Density of states near the Fermi level and mean nearest-neighbour distance computed for a set of single layers

The values of density of states near the Fermi level and mean nearest-neighbour distance shown here for 9 single layers were obtained from calculations with PBEsol, run in VASP.

\begin{tabular}{lrr}
\hline
crystal & DOS within 0.2 eV of the Fermi level (states/eV per atom) & mean nearest-neighbour distance (Å) \\
\hline
OsReO6 & 0.416 & 1.8214 \\
CdO & 0.081 & 2.2117 \\
VFeTe2S2 & 0.445 & 2.3681 \\
WMo3Se12 & 0.410 & 2.3785 \\
Re2SeS3 & 0.250 & 2.4023 \\
VMoTeSe3 & 0.675 & 2.5062 \\
HfPtTe2S2 & 0.317 & 2.5122 \\
MoSe2 & 0.367 & 2.5170 \\
TiTaTe2S2 & 0.592 & 2.5370 \\
\hline
\end{tabular}

Among these crystals, TiTaTe2S2 has the largest mean nearest-neighbour distance, 2.5370 Å, and OsReO6 has the smallest, 1.8214 Å. The mean nearest-neighbour distance and the density of states near the Fermi level vary largely independently of one another across the table.